## Computed minimum direct gap and lattice parameter b of crystals of space group Ama2 that contain oxygen

The table below lists the minimum direct gap and lattice parameter b of 6 crystals of space group Ama2 that contain oxygen. All values were calculated with PBEsol in VASP 6.6.1.

| crystal | minimum direct gap (eV) | b (Å) |
|---|---|---|
| Ga2PbO4 | 3.471 | 9.3678 |
| SiO2 | 5.668 | 8.8602 |
| CaCO3 | 4.885 | 6.3792 |
| In2PbO4 | 2.431 | 10.1543 |
| Al2PbO4 | 3.910 | 9.2106 |
| Ga2SnO4 | 3.003 | 9.4872 |

At the top end, the lattice parameter b of In2PbO4 was 10.1543 Å. At the bottom end was CaCO3, with a lattice parameter b of 6.3792 Å. When the crystals were compared, those with a larger lattice parameter b mostly had a smaller minimum direct gap. This did not hold for SiO2 and CaCO3. The lattice parameter b of SiO2 was larger, 8.8602 Å against 6.3792 Å, yet its minimum direct gap was larger, 5.668 eV against 4.885 eV. The mean lattice parameter b was 9.5776 Å for the 3 crystals that contain lead and 8.2422 Å for the remaining ones.